Crystals of two elements, with calculated density, volume per atom, band gap and effective electron mass

Below are 6 crystals of two elements. For each, the table gives density, volume per atom, band gap and effective electron mass as calculated with r2SCAN+SOC in the unnamed plane-wave code.

| crystal | density (g/cm³) | volume per atom (Å³) | band gap (eV) | electron mass (mₑ) |
|---|---|---|---|---|
| HfO2 (P4_2/nmc) | 10.511 | 11.08 | 5.3 | 1.0 |
| SnO2 (P4_2/nmc) | 7.320 | 11.40 | 1.7 | 0.2 |
| WO3 (Pbcn) | 7.168 | 13.43 | 1.8 | 0.4 |
| ZrO2 (P4_2/nmc) | 6.037 | 11.30 | 4.6 | 0.8 |
| TiO2 (P4_2/nmc) | 4.494 | 9.84 | 2.9 | 0.8 |
| CsBr (CsCl type) | 4.372 | 40.41 | 5.0 | 0.3 |

- HfO2 has the largest effective electron mass in the table, 1.0 mₑ. SnO2 has the smallest effective electron mass, 0.2 mₑ.
- Volume per atom and effective electron mass tend to move in opposite directions. Where the volume per atom is larger, the effective electron mass is mostly smaller.
- An example that breaks the trend is HfO2, whose volume per atom of 11.08 Å³ is larger than the 9.84 Å³ of TiO2, but whose effective electron mass of 1.0 mₑ is larger than the 0.8 mₑ of TiO2.
- Compare SnO2 with ZrO2. Volume per atom: 11.40 Å³ and 11.30 Å³, nearly the same. Effective electron mass: 0.2 mₑ and 0.8 mₑ, clearly different.